Below are the outward shift of the neighbours and gap between filled and empty levels of 11 sulfur vacancies in crystals that contain sulfur, each calculated with PBE using VASP.

```
crystal    crystal structure                                                     defect  mean outward shift of neighbours (Å)  gap between filled and empty levels (eV)
KS                     P-62m                  S vacancy (site 1 of 2), cell of 35 atoms                                -0.874                                      1.54
Ag3SbS3                  R3c                                S vacancy, cell of 27 atoms                                -0.597                                      0.91
Zn5CdSeS5               P3m1                  S vacancy (site 5 of 5), cell of 35 atoms                                -0.277                                      1.76
MgZn2CdS4                 Pm  S vacancy (next to 1 Cd, 2 Mg and 1 Zn), cell of 31 atoms                                -0.219                                      2.03
Mg2Zn3S5                 R3m                  S vacancy (site 1 of 5), cell of 29 atoms                                -0.185                                      1.86
Mg4ZnS5                 C2/m        S vacancy (next to 5 Mg and 1 Zn), cell of 29 atoms                                -0.093                                      1.79
MoSBr                  F-43m                                S vacancy, cell of 23 atoms                                -0.075                                      0.77
Zn2SeS                  P3m1                  S vacancy (site 1 of 3), cell of 35 atoms                                -0.045                                      1.40
Zr2TiSnS8               C2/m        S vacancy (next to 1 Sn and 2 Zr), cell of 23 atoms                                 0.108                                      0.60
HfSnS4                  Imma        S vacancy (next to 1 Hf and 2 Sn), cell of 23 atoms                                 0.173                                      0.29
ZrHf2S6                    –          S vacancy (next to 3 Hf), sheet, cell of 26 atoms                                 0.337                                      0.00
```

The largest outward shift of the neighbours in the table belongs to the S vacancy in ZrHf2S6, at 0.337 Å, and the smallest to the S vacancy in KS, at -0.874 Å. Where the outward shift of the neighbours is larger, the gap between filled and empty levels is usually smaller. Compare the S vacancy in Mg4ZnS5 with the S vacancy in Ag3SbS3: the S vacancy in Mg4ZnS5 has the larger outward shift of the neighbours (-0.093 Å versus -0.597 Å), but a gap between filled and empty levels (1.79 eV) that is larger than that of the S vacancy in Ag3SbS3 (0.91 eV).